The table lists band gaps for 8 crystals of space group I-4, calculated with G0W0@PBE in VASP 6.6.1. Before this step, each structure was relaxed with PBEsol. Mean atomic mass is not a calculated result. It follows from the formula.

| crystal | mean atomic mass (u) | band gap (eV) |
|---|---|---|
| In2HgSe4 | 107 | 1.2 |
| ZrTiS4 | 45 | 2.8 |
| Mg2SiSnN4 | 31 | 3.4 |
| InPS4 | 46 | 3.6 |
| VBO4 | 21 | 5.2 |
| LiZnPO4 | 24 | 7.0 |
| BeSeO4 | 25 | 7.4 |
| SiGeO4 | 27 | 7.9 |

A higher mean atomic mass generally goes with a smaller band gap, though not in every case. The tendency does not hold for SiGeO4 and VBO4. Despite a higher mean atomic mass (27 u against 21 u), SiGeO4 has a larger band gap, 7.9 eV against 5.2 eV. Band gap ranges from 1.2 eV for In2HgSe4 to 7.9 eV for SiGeO4.